Crystals of space group P-3m1: volume per atom and maximum atomic spin moment

Here are 9 crystals of space group P-3m1. The columns show volume per atom and maximum atomic spin moment. These are calculated values. The method is PBE+U, and the program is VASP.

```
crystal      volume per atom (Å³)  max. spin moment of an atom (μB)
Li6MnCr2F18                 10.83                              3.00
VFe2Cu3O6                   11.87                              4.29
Sr3Ni2WO9                   12.43                              1.57
LiVW2O9                     12.89                              0.00
Sr5V5O14                    13.97                              2.37
RbCrSe2O8                   17.84                              2.90
TlFeMo2O8                   18.24                              4.35
RbCoRe2O8                   18.79                              2.13
K2Cr2Ga2O7                  21.29                              2.91
```

Among these crystals, TlFeMo2O8 has the largest maximum atomic spin moment. LiVW2O9 has the smallest one. The maximum atomic spin moment and the volume per atom show no clear relation in this table.